Crystals of space group P3m1 that contain tin and their calculated elastic constant C11, density and maximum zone-centre phonon frequency without LO shift

Listed below are elastic constant C11, density and maximum zone-centre phonon frequency without LO shift for 8 crystals of space group P3m1 that contain tin. None of the values is measured, since all come from PET-OMat-S calculations in UPET.

| crystal | C11 (GPa) | density (g/cm³) | max. phonon at Γ, no LO shift (cm⁻¹) |
|---|---|---|---|
| Ge5Sn2C | 79.1 | 5.32 | 509.32 |
| Si4SnPbC4 | 257.3 | 5.33 | 835.76 |
| Ge6SnPb | 71.9 | 5.78 | 268.11 |
| NiSnN2 | 233.2 | 6.53 | 522.27 |
| AgAuSn2 | 71.2 | 9.37 | 165.25 |
| AuPdSn2 | 86.0 | 10.12 | 190.51 |
| AuSnBi | 55.8 | 10.55 | 125.29 |
| Cu2AuSn | 83.5 | 10.69 | 210.81 |

Where the density is higher, the maximum zone-centre phonon frequency without LO shift is usually lower. Cu2AuSn runs against this tendency when compared with AgAuSn2. Its density is higher, with 10.69 g/cm³ as opposed to 9.37 g/cm³. Its maximum zone-centre phonon frequency without LO shift, however, is higher, with 210.81 cm⁻¹ as opposed to 165.25 cm⁻¹. With 5.32 g/cm³ and 5.33 g/cm³, the densities of Ge5Sn2C and Si4SnPbC4 are close. Their maximum zone-centre phonon frequencies without LO shift of 509.32 cm⁻¹ and 835.76 cm⁻¹ are not. A mean density of 10.18 g/cm³ is found for the 4 crystals that contain gold. The other crystals give a mean of 5.74 g/cm³.